None of the values below were measured. The density of states near the Fermi level and shear modulus of these 9 crystals that contain tantalum were calculated with PBEsol in VASP.

| crystal | structure | DOS within 0.2 eV of the Fermi level (states/eV per atom) | shear modulus (GPa) |
|---|---|---|---|
| TiTaMo2 | P2/m | 1.14 | 62.77 |
| Ti2TaW3 | P3m1 | 1.07 | 79.74 |
| TaNbP2 | P4/mmm | 0.69 | 87.63 |
| TaAg | Cmmm | 0.67 | 40.98 |
| TaVO4 | I-4m2 | 0.49 | 52.52 |
| TaPt | P4/nmm | 0.47 | 88.96 |
| TaAs2 | I4/mmm | 0.44 | 92.14 |
| TaAl3Ni2 | P4/mmm | 0.38 | 88.01 |
| Ta2MoCN2 | Amm2 | 0.18 | 184.51 |

- As a rule, the density of states near the Fermi level falls as the shear modulus rises in this table.
- Not every pair fits. With a shear modulus of 62.77 GPa, TiTaMo2 is ahead of TaAg at 40.98 GPa, but its density of states near the Fermi level of 1.14 states/eV per atom is higher than the 0.67 states/eV per atom of TaAg.
- A further case is Ti2TaW3 set beside TaVO4. Here the higher shear modulus belongs to Ti2TaW3, 79.74 GPa against 52.52 GPa, yet Ti2TaW3 comes out with a density of states near the Fermi level of 1.07 states/eV per atom, which is higher than the 0.49 states/eV per atom of TaVO4.